Here I collect 7 crystals that contain sodium and give their minimum direct gap, minimum optical phonon frequency and mean nearest-neighbour distance, each calculated with PBEsol using Quantum ESPRESSO 7.5.

\begin{tabular}{lrrrr}
\hline
crystal & structure & minimum direct gap (eV) & min. optical phonon at Γ (cm⁻¹) & mean nearest-neighbour distance (Å) \\
\hline
BaNaF3 & cubic perovskite & 6.06 & -69.73 & 2.28 \\
Na2ScH4ClO4 & P4/nmm & 4.48 & 55.62 & 1.41 \\
NaNbO3 & Amm2 & 2.93 & 53.46 & 2.02 \\
KNaTe & Pnma & 2.00 & 53.40 & 3.24 \\
NaSrAs & half-Heusler & 1.48 & 148.25 & 3.09 \\
NaTlO2 & R-3m & 0.74 & 133.71 & 2.34 \\
Na3P & P6\_3/mmc & 0.43 & 85.58 & 2.87 \\
\hline
\end{tabular}

The highest minimum optical phonon frequency in the table belongs to NaSrAs, at 148.25 cm⁻¹, and the lowest to BaNaF3, at -69.73 cm⁻¹. Crystals with a larger minimum direct gap mostly have a lower minimum optical phonon frequency. Na2ScH4ClO4 and KNaTe go against this: with 4.48 eV against 2.00 eV, Na2ScH4ClO4 has the larger minimum direct gap, while its minimum optical phonon frequency (55.62 cm⁻¹) is higher than that of KNaTe (53.40 cm⁻¹).

In the table below I list a negative frequency wherever the calculation gave an imaginary one. An imaginary frequency means that the structure is not stable in this form.